### Crystals of four elements: band gaps

For this table we took 8 crystals of four elements and ran LAK calculations in VASP to get their band gaps. We did not relax the structures in these runs. That had been done beforehand with PBEsol. Mean atomic mass was taken straight from the formula rather than from the calculations.

| crystal | structure | mean atomic mass (u) | band gap (eV) |
|---|---|---|---|
| Mg3ZnSe2S2 | Fmm2 | 45.04 | 3.5 |
| BaNi2GeAs | C2/m | 80.45 | 0.0 |
| LiCu4As2P | P4/mmm | 55.24 | 0.0 |
| Cs2VPbBr6 | Fm-3m | 100.34 | 2.0 |
| SrGe2PbO6 | P4/mmm | 53.61 | 0.7 |
| NiPtSiGe | Pmn2_1 | 88.62 | 0.0 |
| SnPb2Se2S | I4mm | 120.52 | 0.4 |
| Hf2Nb2VC5 | R3m | 65.38 | 0.0 |

Here band gap did not follow mean atomic mass in either direction in any clear way.